The table below lists the density of states near the Fermi level and formation energy of 20 crystals that contain nitrogen, as calculated with r2SCAN in GPAW.

\begin{tabular}{lrr}
\hline
crystal & DOS within 0.2 eV of the Fermi level (states/eV per atom) & formation energy (eV/atom) \\
\hline
RuWCN (P6\_3mc) & 0.581 & 0.2211 \\
ZrW2N3 (P-3m1) & 0.415 & -0.5198 \\
NbMoCN (P3m1) & 0.325 & -0.6248 \\
NbMo3CN3 (P3m1) & 0.312 & -0.6281 \\
ZrMo3CN3 (P3m1) & 0.370 & -0.6412 \\
SrCaN (P2/m) & 0.281 & -0.7581 \\
TaNbN (P4/nmm) & 0.527 & -0.8133 \\
TiMoCN (R3m) & 0.374 & -0.8523 \\
TaMoN2 (Imm2) & 0.343 & -0.8894 \\
Hf2WMoN4 (C2/m) & 0.240 & -0.8895 \\
Ta4CN3 (Pm-3m) & 0.408 & -0.9019 \\
TiMoN (I4\_1md) & 0.696 & -0.9039 \\
Zr2WMoN4 (Cm) & 0.290 & -0.9764 \\
NbBrN (Pmn2\_1) & 0.406 & -1.0355 \\
ZrNb2MoN4 (P3m1) & 0.311 & -1.0369 \\
TiNbCN (P4/mmm) & 0.356 & -1.2054 \\
HfTaNbN3 (P3m1) & 0.404 & -1.3283 \\
TiTaNbN3 (P3m1) & 0.416 & -1.3533 \\
HfTi2CN2 (P-3m1) & 0.314 & -1.6420 \\
Zr2Ti3N5 (C2/m) & 0.405 & -1.8867 \\
\hline
\end{tabular}

In this set, the density of states near the Fermi level is highest for TiMoN and lowest for Hf2WMoN4, with values of 0.696 states/eV per atom and 0.240 states/eV per atom. Within this table, the formation energy gives no clear indication of the density of states near the Fermi level.